# A comparison of distance to the site's neighbours and substitution energy across point defects in crystals that contain aluminium

The distance to the site's neighbours and substitution energy of 13 point defects in crystals that contain aluminium are given in the table below. None of these values is measured: each was calculated with PET-MAD-S 1.6 in UPET 0.3.1.

| crystal | crystal structure | defect | mean distance to neighbours (Å) | substitution energy (eV) |
|---|---|---|---|---|
| Al2GaN3 | P6_3mc | Zn-doped, cell of 48 atoms | 1.99 | 2.17 |
| Zr5Al2C3 | R-3m | W-doped, cell of 30 atoms | 2.15 | 1.07 |
| Al2Ga3As2P3 | R3m | Si-doped, cell of 30 atoms | 2.37 | 0.74 |
| Sc3AlN4 | Cmmm | S-doped, cell of 32 atoms | 2.39 | 1.72 |
| AlGaIn2As4 | P3m1 | Zn-doped, cell of 32 atoms | 2.48 | 0.85 |
| Al4GaP5 | R3m | In-doped, cell of 30 atoms | 2.52 | 0.85 |
| Al2Pt | antifluorite | Ge-doped, cell of 24 atoms | 2.57 | 0.75 |
| Al2CuRu | P4/mmm | Si-doped, cell of 32 atoms | 2.73 | 0.42 |
| AlCu | C2/m | Ge-doped, cell of 30 atoms | 2.73 | 0.73 |
| Al2Cu | P-3m1 | Sn-doped, cell of 27 atoms | 2.85 | 0.98 |
| TiAl | P4/mmm | Zr-doped, cell of 32 atoms | 2.89 | 0.15 |
| AlAgSe2 | I2_12_12_1 | Pb-doped, −1.5% biaxial strain in the (100) plane, cell of 32 atoms | 2.90 | 0.73 |
| HfAl2 | P6_3/mmc | Sc-doped, cell of 36 atoms | 3.12 | 0.10 |

The substitution energy ranges from 0.10 eV for Sc-doped HfAl2 up to 2.17 eV for Zn-doped Al2GaN3. There is a general tendency for the distance to the site's neighbours to be smaller where the substitution energy is higher. One exception concerns Sn-doped Al2Cu and Si-doped Al2Ga3As2P3. The substitution energy is higher for Sn-doped Al2Cu (0.98 eV) than for Si-doped Al2Ga3As2P3 (0.74 eV), while the distance to the site's neighbours of Sn-doped Al2Cu, at 2.85 Å, is larger than that of Si-doped Al2Ga3As2P3, at 2.37 Å. Although the substitution energy of Si-doped Al2Ga3As2P3 (0.74 eV) is very close to that of Pb-doped AlAgSe2 (0.73 eV), the distance to the site's neighbours is quite different: 2.37 Å against 2.90 Å.